# Overview of formation energy and net spin moment per atom in crystals of four elements

For 17 crystals of four elements, the table gives the formation energy and net spin moment per atom calculated with PBE+U in VASP.

| crystal | structure | formation energy (eV/atom) | net moment per atom (μB) |
|---|---|---|---|
| KZn3CoF9 | Cc | -2.58 | 0.2 |
| Ca3ZnCrO6 | R-3c | -2.70 | 0.0 |
| Li4Mn2Ag2O7 | C2 | -1.64 | 0.5 |
| Co3Hg3B4O12 | R3 | -1.79 | 0.1 |
| CaMn3Ge4O12 | Im-3 | -2.16 | 0.2 |
| Li3FeNi2O6 | C2/m | -1.66 | 0.6 |
| Ba2ScFeO5 | Imma | -2.99 | 0.0 |
| K2GdNb5O15 | Cmmm | -3.09 | 0.3 |
| TiV2Ag6F18 | P1 | -2.41 | 0.1 |
| GdMoO4F | P2_1/c | -3.02 | 1.0 |
| NbFeO3F2 | Cmcm | -2.67 | 0.0 |
| GdCo6Ni3As5 | P6_3/mmc | -0.30 | 0.6 |
| Sr2VGe2O8 | P4bm | -2.64 | 0.1 |
| RbMn3NiO8 | C2/m | -1.75 | 0.8 |
| SrCoSi2O6 | C2/c | -2.93 | 0.3 |
| FeHg3O3F3 | P1 | -1.32 | 0.0 |
| Rb2MnCuF6 | Fm-3m | -2.69 | 0.4 |

Of all entries, GdCo6Ni3As5 has the highest formation energy, at -0.30 eV/atom, and K2GdNb5O15 the lowest, at -3.09 eV/atom. There is no clear link between formation energy and net spin moment per atom among these crystals. Averaged over the 3 crystals that contain nickel, the formation energy is -1.24 eV/atom. For the rest it is -2.47 eV/atom.